The table holds 8 crystals of space group P-3m1. It lists their densities of states near the Fermi level. CP2K was used to compute these with PBEsol. The mean atomic mass does not come from the calculations. The formula fixes it.

| crystal | DOS within 0.2 eV of the Fermi level (states/eV per atom) | mean atomic mass (u) |
|---|---|---|
| Zr2HfCN2 | 0.28 | 67 |
| Hf2TaC3 | 0.22 | 96 |
| Cu3Bi2 | 0.41 | 122 |
| Li5In4 | 0.16 | 55 |
| Ag3Bi2 | 0.46 | 148 |
| Hf3CN2 | 0.25 | 96 |
| Au3Bi2 | 0.41 | 202 |
| HfWN2 | 0.22 | 98 |

- Ag3Bi2 has the highest density of states near the Fermi level in the table, at 0.46 states/eV per atom. Li5In4 has the lowest, at 0.16 states/eV per atom.
- Crystals with a higher density of states near the Fermi level mostly have a higher mean atomic mass as well. This is a tendency, not a strict rule.
- Compare Zr2HfCN2 with HfWN2. The density of states near the Fermi level is higher for Zr2HfCN2, at 0.28 states/eV per atom against 0.22 states/eV per atom. The mean atomic mass of Zr2HfCN2, 67 u, is nevertheless lower than that of HfWN2, 98 u.
- Among the crystals here, 3 contain bismuth. For these, the density of states near the Fermi level averages 0.43 states/eV per atom. For all others it averages 0.23 states/eV per atom.
- Only one element differs along Cu3Bi2 0.41 states/eV per atom, Ag3Bi2 0.46 states/eV per atom, Au3Bi2 0.41 states/eV per atom. It moves down its group. The density of states near the Fermi level does not follow a single direction.